Calculated values of the elastic constant C33 and shear modulus for 13 crystals of space group I4/mmm are summarized below. The calculations used PBE as implemented in Quantum ESPRESSO 7.5.

| crystal | C33 (GPa) | shear modulus (GPa) |
|---|---|---|
| Sc4AlN5 | 382.4 | 155.8 |
| YSc2N3 | 353.2 | 136.5 |
| Sc4InN5 | 319.9 | 132.7 |
| YSc2InN4 | 304.5 | 113.3 |
| NiCuSn | 176.2 | 43.4 |
| ZrH2 | 150.9 | 29.7 |
| Pb3SeS2 | 121.0 | 28.5 |
| AuPdSn | 188.2 | 23.6 |
| Au | 155.4 | 19.0 |
| AgAuSn | 102.6 | 18.0 |
| Li4AgCl5 | 41.7 | 13.8 |
| Cs2CdF4 | 49.8 | 13.0 |
| Cs2CdCl2F2 | 52.5 | 7.3 |

The highest shear modulus in the table belongs to Sc4AlN5 (155.8 GPa), and the lowest to Cs2CdCl2F2 (7.3 GPa). A higher shear modulus is mostly accompanied by a higher elastic constant C33 in this set, though not in every case. An example that departs from the trend is ZrH2. Its shear modulus of 29.7 GPa lies above the 23.6 GPa of AuPdSn, yet its elastic constant C33 is lower: 150.9 GPa against 188.2 GPa. A further exception is found for Pb3SeS2 and Au: Pb3SeS2 has the higher shear modulus (28.5 GPa against 19.0 GPa), yet its elastic constant C33 of 121.0 GPa is lower than the value of 155.4 GPa for Au. Averaged over the 4 crystals that contain nitrogen, the shear modulus is 134.6 GPa. For the remaining crystals, the average is 21.8 GPa.